# Calculated formation energy and net spin moment per atom for crystals of space group Imma

Below are the formation energy and net spin moment per atom of 6 crystals of space group Imma. They were calculated with SIESTA 5.4.2, using PBE. The mean atomic mass required no calculation. It was determined from the formula of each crystal.

```
crystal    formation energy (eV/atom)  mean atomic mass (u)  net moment per atom (μB)
CoPd                             0.10                  82.7                      1.10
LaMnCo                           0.09                  84.3                      1.11
MnFeNi5Pt                       -0.17                  74.9                      1.25
ScInFeS4                        -1.00                  49.1                      0.57
ZnCrAlS4                        -0.97                  38.9                      0.43
Cr2NiO4                         -1.67                  32.4                      0.27
```

The largest net spin moment per atom was found for MnFeNi5Pt, at 1.25 μB. The smallest net spin moment per atom belonged to Cr2NiO4, at 0.27 μB. Crystals with a higher mean atomic mass mostly had a larger net spin moment per atom as well. Against this tendency, the net spin moment per atom of CoPd (1.10 μB) was smaller than that of MnFeNi5Pt (1.25 μB), even though its mean atomic mass was higher (82.7 u against 74.9 u).